Calculated values of volume per atom, formation energy and density for crystals of space group I4/mmm

The following table reports calculated volume per atom, formation energy and density for 13 crystals of space group I4/mmm, obtained with MACE-MPA-0 in MACE. The mean atomic mass is included for reference and is fixed by the formula, independent of the calculations.

| crystal | volume per atom (Å³) | formation energy (eV/atom) | density (g/cm³) | mean atomic mass (u) |
|---|---|---|---|---|
| Ge3Te2S | 24.8 | -0.091 | 5.6 | 84.2 |
| Ba2Hf2S5O | 23.0 | -2.084 | 5.8 | 80.8 |
| SrAg2As2 | 22.7 | -0.472 | 6.6 | 90.6 |
| RbFe2As2 | 20.7 | -0.273 | 5.6 | 69.4 |
| Gd2SbO2 | 20.4 | -2.772 | 7.6 | 93.7 |
| Sr2Cu3I2O4 | 20.3 | -1.451 | 5.1 | 62.2 |
| EuRh2As2 | 19.9 | -0.842 | 8.5 | 101.5 |
| Ba2SrCaZr4O12 | 15.0 | -3.334 | 5.3 | 48.0 |
| Ti3Ru2 | 14.9 | -0.635 | 7.7 | 69.1 |
| MnNi4Cu3 | 11.7 | -0.015 | 8.5 | 60.0 |
| HfNb2CN2 | 11.4 | -1.014 | 9.8 | 67.4 |
| VNi3 | 11.3 | -0.246 | 8.3 | 56.8 |
| HfNb4N5 | 11.2 | -1.157 | 9.2 | 62.0 |

No systematic correlation between the formation energy and the density is apparent in these data.